Crystals that contain selenium: mean nearest-neighbour distance and bulk modulus

The mean nearest-neighbour distance and bulk modulus given here for 9 crystals that contain selenium are calculated values, obtained with PBE in VASP 6.6.1.

| crystal | mean nearest-neighbour distance (Å) | bulk modulus (GPa) |
|---|---|---|
| K8SeO3 (Pm-3m) | 2.93 | 22.10 |
| CdSe (P3_221) | 2.68 | 35.57 |
| Ca2SeS (P-6m2) | 2.85 | 40.62 |
| Hg4TeSeS2 (P3m1) | 2.66 | 42.24 |
| MgHgSe2 (P3m1) | 2.64 | 43.52 |
| Zn3CdTe2SeS (Pmm2) | 2.52 | 48.39 |
| Cd2Hg2SeS3 (P3m1) | 2.60 | 48.86 |
| MgCd2SeS2 (P3m1) | 2.55 | 50.69 |
| PdSe2 (Pa-3) | 2.50 | 84.69 |

The bulk modulus ranges from 22.10 GPa for K8SeO3 to 84.69 GPa for PdSe2. A higher bulk modulus is in general accompanied by a smaller mean nearest-neighbour distance. An exception is formed by Ca2SeS and CdSe: Ca2SeS has the higher bulk modulus (40.62 GPa against 35.57 GPa), yet its mean nearest-neighbour distance is larger (2.85 Å against 2.68 Å).